All values of maximum shift of a host atom and defect formation energy in the table refer to 11 carbon interstitials and were computed with UPET 0.3.1 at the PET-OMat-S level.

```
crystal,crystal structure,defect,max. shift of a host atom (Å),defect formation energy (eV)
Mo2BC,R-3m,"C interstitial, cell of 29 atoms",1.795,1.4
CoSi2,I4/mmm,"C interstitial, −1.2% biaxial strain in the (001) plane, cell of 25 atoms",1.555,3.1
TiN,rock salt,"C interstitial, cell of 33 atoms",1.257,5.5
MoN,P6_3/mmc,"C interstitial, cell of 33 atoms",0.854,3.0
CoNi2Si6,Immm,"C interstitial, cell of 37 atoms",0.672,3.6
Ti2CN,R-3m,"C interstitial, cell of 29 atoms",0.606,5.4
ScNbSi4,I4/mmm,"C interstitial, cell of 25 atoms",0.551,1.7
Si8GeC7,Cm,"C interstitial, cell of 33 atoms",0.497,4.7
AlPtMo6,Pm-3,"C interstitial, cell of 33 atoms",0.391,2.2
Ti2CO,R-3m,"C interstitial, cell of 29 atoms",0.378,4.4
Hf,fcc,"C interstitial, cell of 28 atoms",0.052,-2.2
```

Comparing the maximum shift of a host atom with the defect formation energy, we find no clear trend in this table. All defects are neutral, and their energies refer to atoms exchanged with the pure elements.